For 14 crystals of space group P3m1 that contain carbon, the density, maximum zone-centre phonon frequency without LO shift and mean nearest-neighbour distance were calculated at the MACE-MPA-0 level using MACE. The results are collected in the following table. The mean atomic mass is not a result of the calculations. It follows directly from the chemical formula.

\begin{tabular}{lrrrr}
\hline
crystal & mean atomic mass (u) & density (g/cm³) & max. phonon at Γ, no LO shift (cm⁻¹) & mean nearest-neighbour distance (Å) \\
\hline
HfTa5Ge3C3 & 111 & 10.68 & 602 & 2.21 \\
Ta2W2CN3 & 98 & 15.65 & 512 & 2.16 \\
Ta3Nb3CN2 & 96 & 11.72 & 566 & 2.17 \\
HfVC & 80 & 9.91 & 472 & 2.14 \\
Ge7Sn2C3 & 65 & 5.61 & 701 & 2.16 \\
Nb3VC2 & 59 & 7.35 & 568 & 2.15 \\
TiNb2WC4 & 58 & 7.60 & 579 & 2.09 \\
TiTaNb2C4 & 58 & 7.47 & 589 & 2.11 \\
Hf2Si6GeC7 & 43 & 5.50 & 843 & 1.96 \\
Si3Sn4C9 & 42 & 5.17 & 1081 & 1.91 \\
Nb3Al3C4 & 41 & 5.34 & 620 & 2.13 \\
TaSi4C5 & 35 & 5.18 & 819 & 1.93 \\
Nb2Si3C5 & 33 & 4.58 & 782 & 1.96 \\
ZrSi4C5 & 26 & 3.76 & 815 & 1.93 \\
\hline
\end{tabular}

- A higher density mostly goes with a lower maximum zone-centre phonon frequency without LO shift in this table.
- Compare HfTa5Ge3C3 and Nb3VC2: the density is 10.68 g/cm³ for HfTa5Ge3C3 and 7.35 g/cm³ for Nb3VC2, so HfTa5Ge3C3 has the higher density. Its maximum zone-centre phonon frequency without LO shift, however, is higher: 602 cm⁻¹ against 568 cm⁻¹.
- Likewise, Hf2Si6GeC7 has a higher density than Nb2Si3C5, 5.50 g/cm³ against 4.58 g/cm³, while the maximum zone-centre phonon frequency without LO shift of Hf2Si6GeC7 is higher than that of Nb2Si3C5, 843 cm⁻¹ against 782 cm⁻¹.